Point defects in crystals that contain phosphorus: distance to the site's neighbours and change in volume per atom

The distance to the site's neighbours and change in volume per atom in this table come from PBE calculations in CP2K and cover 10 point defects in crystals that contain phosphorus.

\begin{tabular}{lrrrr}
\hline
crystal & crystal structure & defect & mean distance to neighbours (Å) & change in volume (\%) \\
\hline
NbP & WC type & 25\% Cr, +1.5\% biaxial strain in the (0001) plane & 2.4772 & -3.483 \\
Ga3AsP2 & P3m1 & S-doped, cell of 24 atoms & 2.5154 & 1.638 \\
CaCdPCl & Pmm2 & 25\% S & 2.6337 & -0.707 \\
Sr2PH & P3m1 & Ba-doped, cell of 36 atoms & 3.1256 & 0.703 \\
Sn4As3P & Pm-3m & Se-doped, cell of 32 atoms & 3.0190 & 1.168 \\
In5SbP4 & I-4m2 & 20\% Mg & 2.5987 & -0.968 \\
LaFe4P12 & Im-3 & 12.5\% Ru & 2.3521 & 1.400 \\
Al4AsP3 & P-4m2 & 12.5\% Ge, +1.5\% biaxial strain in the (001) plane & 2.5081 & 0.494 \\
AlGaPN & P3m1 & 11.1\% Pb & 2.5646 & 3.113 \\
In4As3P & Cm & 8.33\% Si & 2.6103 & -0.230 \\
\hline
\end{tabular}

Knowing the change in volume per atom of a crystal here tells you little about its distance to the site's neighbours. The largest distance to the site's neighbours in the table belongs to Ba-doped Sr2PH (3.1256 Å), the smallest to LaFe4P12 with 12.5% Ru (2.3521 Å).